# Computed volume per atom and density, crystals that contain iron

The table gives volume per atom and density for 12 crystals that contain iron, calculated with PBE in VASP.

| crystal | structure | volume per atom (Å³) | density (g/cm³) |
|---|---|---|---|
| Fe3O2F4 | Pmn2_1 | 11.94 | 4.258 |
| Y2Al3Fe | R-3m | 19.28 | 4.517 |
| YFeNi4N8 | F-43m | 10.17 | 5.736 |
| NdFeAgSi3 | P-6m2 | 16.46 | 6.594 |
| FeNiB2 | Pmn2_1 | 7.92 | 7.140 |
| FeCoNi2B4 | Pm | 7.92 | 7.215 |
| CaFe4Sb12 | Im-3 | 22.87 | 7.366 |
| Sc4FeCo3Rh4 | P2/m | 15.20 | 7.501 |
| Fe3Ni3Pt | R3m | 12.24 | 10.440 |
| MnFeNi3Pt3 | P-4m2 | 13.27 | 13.643 |
| MnFeW4B4 | P4/m | 10.56 | 13.984 |
| FeCuPt2 | P4/mmm | 14.03 | 15.075 |

Knowing the density of a crystal in this table says little about its volume per atom. In g/cm³, the density is 1.6605 times the mean atomic mass in u divided by the volume per atom in Å³. With PBE, calculated volumes usually come out slightly large, which makes the densities slightly low.